r2SCAN+rVV10 calculations in the unnamed plane-wave code give the formation energy, band gap and volume per atom shown below for 13 crystals that contain hydrogen.

| crystal | formation energy (eV/atom) | band gap (eV) | volume per atom (Å³) |
|---|---|---|---|
| SnPbH4 (P4/nmm) | 0.406 | 0.00 | 13.185 |
| At2H2SeC6S2 (P-1) | 0.265 | 0.00 | 18.263 |
| H8C16S3 (P2_12_12_1) | 0.034 | 2.92 | 10.992 |
| ThV2H2 (P6/mmm) | 0.034 | 0.00 | 12.588 |
| TeH5C9ClO (P-1) | -0.085 | 0.99 | 11.883 |
| H8C16O3 (P2_12_12_1) | -0.094 | 3.05 | 9.723 |
| H5SeC9ClO (P-1) | -0.115 | 1.28 | 11.157 |
| H5C9SClO (P-1) | -0.149 | 1.41 | 10.836 |
| ThCo2H2 (P6/mmm) | -0.169 | 0.00 | 10.964 |
| H5C5N3O (P-1) | -0.192 | 2.49 | 9.169 |
| PTeH2C8F3 (P-1) | -0.257 | 1.23 | 13.167 |
| InHO2 (Pmn2_1) | -1.629 | 2.58 | 9.930 |
| TaNbH2O6 (R-3) | -2.156 | 2.55 | 8.868 |

The volume per atom spans from 8.868 Å³ for TaNbH2O6 to 18.263 Å³ for At2H2SeC6S2. Crystals whose band gap is larger tend to have a smaller volume per atom.

Compared with ThCo2H2, PTeH2C8F3 has a larger band gap (1.23 eV, 0.00 eV) and still a larger volume per atom (13.167 Å³, 10.964 Å³). For the 7 entries that contain oxygen, the mean volume per atom comes to 10.224 Å³, compared with 13.193 Å³ for the rest.